Table of elastic constant C11, density, elastic constant C12 and transverse speed of sound for crystals of three elements

Calculated data: elastic constant C11, density, elastic constant C12 and transverse speed of sound of 15 crystals of three elements. Method: Stillinger-Weber. Program: LAMMPS.

```
crystal	structure	C11 (GPa)	density (g/cm³)	C12 (GPa)	transverse speed of sound (km/s)
CdHg5Te6	P31m	63.9	7.7	33.1	1.4
Cd5Te4Se	I-4m2	75.2	5.9	25.0	1.9
HgZnTe2	P3m1	77.7	7.0	38.6	1.6
Cd2TeS	P-4m2	79.2	5.5	27.3	2.2
Hg5TeS4	I-4m2	86.8	7.9	43.4	1.6
Hg2SeS	R3m	90.9	8.0	45.7	1.6
Zn4Te3Se	P-43m	91.4	5.6	50.8	2.1
Zn5Te4Se	I-4m2	93.0	5.6	39.1	2.1
Hg3SeS2	P31m	93.8	7.9	49.0	1.7
Hg4SeS3	P3m1	96.0	7.9	50.3	1.7
ZnHgSe2	R3m	100.6	7.0	47.0	1.8
Zn4TeSe3	P-43m	106.4	5.3	55.1	2.5
Zn5Se2S3	I-4m2	121.4	4.6	53.9	2.5
Zn2HgS3	P3m1	127.5	5.5	65.5	2.2
Zn5TeS4	R3m	185.9	4.4	93.7	2.8
```

There is a tendency here. Crystals with a higher elastic constant C11 usually have a higher elastic constant C12. Compare ZnHgSe2 with Zn4Te3Se. ZnHgSe2 has the higher elastic constant C11 (100.6 GPa against 91.4 GPa), but its elastic constant C12 is lower (47.0 GPa against 50.8 GPa).